## Crystals of space group P4/mmm: maximum zone-centre phonon frequency without LO shift and volume per atom

The values in the table are not measured but calculated: maximum zone-centre phonon frequency without LO shift and volume per atom for 15 crystals of space group P4/mmm, obtained with PBEsol in SIESTA 5.4.2. The mean atomic mass is not a result of the calculations. It follows directly from the chemical formula.

```
crystal    mean atomic mass (u)  max. phonon at Γ, no LO shift (cm⁻¹)  volume per atom (Å³)
K2CdPbCl6                    61                                   289                  31.1
CdSnTe2                     122                                   112                  29.3
BaNa2IN                      65                                   287                  25.9
Cd2TeSe                     108                                   153                  24.9
CdSnSe2                      97                                   132                  24.5
CdSnS2                       74                                   205                  21.9
In2Cu                        98                                   197                  21.1
Sc2ZnPb                      91                                   223                  20.7
AlInAu6                     165                                   213                  17.4
NbAu3                       171                                   211                  17.2
AgMo3                        99                                   258                  15.8
AlCu                         45                                   280                  13.0
GaH2F                        23                                  1713                  11.6
AlH2F                        12                                  1893                  10.8
GaAlN2                       31                                   641                   9.0
```

In this set, no crystal has a maximum zone-centre phonon frequency without LO shift above that of AlH2F (1893 cm⁻¹), and none has one below that of CdSnTe2 (112 cm⁻¹). On the whole, the maximum zone-centre phonon frequency without LO shift decreases as the mean atomic mass increases. A case that runs against it is AlInAu6, whose mean atomic mass of 165 u exceeds the 97 u of CdSnSe2, while its maximum zone-centre phonon frequency without LO shift of 213 cm⁻¹ is higher than the value for CdSnSe2, 132 cm⁻¹. Likewise, AgMo3 and CdSnS2 do not follow the tendency. For AgMo3 we find a mean atomic mass of 99 u and a maximum zone-centre phonon frequency without LO shift of 258 cm⁻¹, for CdSnS2 a mean atomic mass of 74 u and a maximum zone-centre phonon frequency without LO shift of 205 cm⁻¹. So AgMo3 has the higher mean atomic mass, while its maximum zone-centre phonon frequency without LO shift is higher. When one element is replaced by the one below it in the periodic table, the maximum zone-centre phonon frequency without LO shift goes down each time (CdSnS2 205 cm⁻¹, CdSnSe2 132 cm⁻¹, CdSnTe2 112 cm⁻¹).